### Data brief: maximum shift of a host atom, defect formation energy and outward shift of the neighbours of point defects in crystals that contain tin

This brief records the maximum shift of a host atom, defect formation energy and outward shift of the neighbours calculated for 10 point defects in crystals that contain tin. All values came from MACE-MPA-0 calculations run in MACE.

| crystal | crystal structure | defect | max. shift of a host atom (Å) | defect formation energy (eV) | mean outward shift of neighbours (Å) |
|---|---|---|---|---|---|
| Si6Ge5Sn | P3m1 | Si vacancy (site 4 of 6), cell of 35 atoms | 1.94 | 2.375 | −0.52 |
| HfGe2SnO8 | I-4 | O vacancy (2-fold site), cell of 23 atoms | 0.29 | 3.895 | −0.28 |
| LiLaSnP2 | Pmmm | Sn vacancy, cell of 29 atoms | 0.27 | −0.394 | −0.21 |
| Si3GeSn4O16 | Imm2 | O vacancy (site 5 of 8), cell of 23 atoms | 0.68 | 4.083 | −0.16 |
| Na2MgSn | P6_3/mmc | Na vacancy, +1.5% biaxial strain in the (0001) plane, cell of 31 atoms | 0.47 | 0.645 | −0.14 |
| GeSn3O8 | C2/m | Ge-on-Sn antisite (site 1 of 2), cell of 36 atoms | 0.14 | 0.393 | −0.12 |
| Sn4Pb2Te3Se3 | P2/m | Te-on-Pb antisite (next to 2 Se and 4 Te), cell of 24 atoms | 0.29 | 1.390 | −0.02 |
| SnO2 | I4_1/amd | Sn vacancy, cell of 29 atoms | 0.09 | 5.361 | 0.00 |
| Hf2Sn2SeS7 | Cm | Se-on-S antisite (site 1 of 5), cell of 24 atoms | 0.06 | 0.289 | 0.02 |
| Si14SnC | P-42m | Si vacancy (site 2 of 5), cell of 31 atoms | 0.09 | 2.143 | 0.06 |

Across the table, the outward shift of the neighbours ranged from −0.52 Å for the Si vacancy in Si6Ge5Sn to 0.06 Å for the Si vacancy in Si14SnC. The maximum shift of a host atom mostly fell as the outward shift of the neighbours rose across the table.

The O vacancy in Si3GeSn4O16 (outward shift of the neighbours −0.16 Å, maximum shift of a host atom 0.68 Å) and the O vacancy in HfGe2SnO8 (outward shift of the neighbours −0.28 Å, maximum shift of a host atom 0.29 Å) did not fit: the crystal with the larger outward shift of the neighbours had the larger maximum shift of a host atom. The mean outward shift of the neighbours was −0.27 Å for the 4 crystals that contain germanium and −0.05 Å for all other entries.

Defect energies were given for neutral defects, with atoms exchanged against the pure elements.